The table lists the density of states at the Fermi level and lattice parameter a of 10 crystals of space group P-6m2. All values were calculated with PBE+D3(BJ) in the unnamed code.

```
crystal,DOS at the Fermi level (states/eV per atom),a (Å)
ZnSiN2,0.267,3.137
MgSiN2,0.700,3.219
NbMoS4,0.429,3.226
TiMoSe2S2,0.222,3.274
NbMoSe2S2,0.502,3.278
TaMoSe2S2,0.460,3.289
MoSnSe2S2,0.293,3.313
CdSiN2,0.495,3.373
ZnSnN2,0.285,3.452
VBiSe4,0.467,3.509
```

The highest density of states at the Fermi level in the table is that of MgSiN2. The lowest is that of TiMoSe2S2. There is no clear tendency linking the density of states at the Fermi level to the lattice parameter a here.